### Calculated ionisation energy and electron affinity of films with (110) faces

All values of ionisation energy and electron affinity in the table refer to 12 films with (110) faces and were computed with VASP at the r2SCAN+rVV10 level. The geometries were taken from earlier relaxations performed with PBE.

| crystal | crystal structure | film | ionisation energy (eV) | electron affinity (eV) |
|---|---|---|---|---|
| Ge2N2O(110) | Imm2 | 11.8 Å | 7.130 | 5.068 |
| Sn2Cl(110) | – | 9 Å, H-capped, Cl at the surface | 6.437 | 6.421 |
| In2Se3(110) | Imm2 | 11.6 Å | 6.308 | 4.743 |
| HfO2(110) | I4_1/amd | 7.1 Å | 6.244 | 2.400 |
| AlAs(110) | zinc blende | 10.1 Å | 5.635 | 4.531 |
| MgO(110) | rock salt | 9.0 Å | 4.918 | 2.405 |
| Sn(110) | diamond | 9.4 Å, H-capped | 4.721 | 4.102 |
| Si(110) | Ia-3 | 14.1 Å, H-capped | 4.420 | 4.354 |
| RbKAu2(110) | Heusler | 5.8 Å | 3.660 | 2.282 |
| C(110) | diamond | 6.3 Å, H-capped | 3.382 | 0.738 |
| YScN2(110) | P4/mmm | 9.5 Å | 3.359 | 2.859 |
| NbN(110) | I4_1md | 7.2 Å | 2.867 | 2.664 |

In general, a larger electron affinity goes along with a higher ionisation energy in this set. This trend does not hold for every pair, however. Of Si(110) and HfO2(110), Si(110) has the larger electron affinity (4.354 eV against 2.400 eV), yet its ionisation energy (4.420 eV) is lower than that of HfO2(110) (6.244 eV). Among the crystals in the table, Sn2Cl(110) has the largest electron affinity (6.421 eV), whereas C(110) has the smallest (0.738 eV).